I calculated linear thermal expansion coefficient at 300 K, lattice parameter a and heat capacity at 300 K for 9 crystals of the Cu3Au type with PBEsol, using Quantum ESPRESSO. The results are collected in the table below.

| crystal | linear thermal expansion at 300 K (×10⁻⁶/K) | a (Å) | isobaric heat capacity at 300 K (J/(K·mol of atoms)) |
|---|---|---|---|
| Sr3Ca | 21.24 | 5.8052 | 25.97 |
| Ag3Sn | 19.48 | 4.1623 | 25.82 |
| La3Y | 7.03 | 5.1196 | 25.78 |
| SrCa3 | 20.86 | 5.5708 | 25.76 |
| LaIn3 | 16.67 | 4.7035 | 25.52 |
| AuPd3 | 10.63 | 3.9302 | 25.38 |
| Pd3Pb | 12.90 | 4.0359 | 25.07 |
| YPt3 | 9.61 | 4.0607 | 25.02 |
| Cu3Pd | 12.54 | 3.6532 | 24.31 |

- The largest lattice parameter a in the table belongs to Sr3Ca (5.8052 Å), the smallest to Cu3Pd (3.6532 Å).
- On the whole, a higher heat capacity at 300 K goes with a larger lattice parameter a in this table.
- An exception is Ag3Sn: its heat capacity at 300 K (25.82 J/(K·mol of atoms)) is higher than that of SrCa3 (25.76 J/(K·mol of atoms)), yet its lattice parameter a (4.1623 Å) is smaller than that of SrCa3 (5.5708 Å).
- With heat capacities at 300 K of 25.82 J/(K·mol of atoms) and 25.78 J/(K·mol of atoms), Ag3Sn and La3Y are nearly alike in this respect, but not in lattice parameter a, which is 4.1623 Å and 5.1196 Å.